Table of crystals that contain gallium with densities of states near the Fermi level

For 9 crystals that contain gallium I calculated the densities of states near the Fermi level with LAK, using VASP 6.6.1, and collected the results in the table below. Before these calculations, the structures had been relaxed with a different method, PBEsol. Keep in mind that the mean atomic mass comes from the formula, not from the calculations.

```
crystal,DOS within 0.2 eV of the Fermi level (states/eV per atom),mean atomic mass (u)
Ga3AsPN (P3m1),0.07,54.85
AlGa3As2N2 (Cmm2),0.07,51.75
Ga2CO (P3m1),0.10,41.86
GaIn3P4 (Pmmm),0.33,67.26
AlGaNiPd (P4mm),0.34,65.45
Ga3Ru2 (P6_3/mmc),0.41,82.26
LaMnGa2 (P4/mmm),0.42,83.32
ScAlGa2O6 (P4/mmm),0.51,30.74
MnGa (P4/mmm),0.51,62.33
```

Sorting by density of states near the Fermi level doesn't put the mean atomic mass values in any recognisable order for this table.

Bear in mind that some of these crystals exist only on paper, and calculations of this kind cannot tell whether all of them can be made.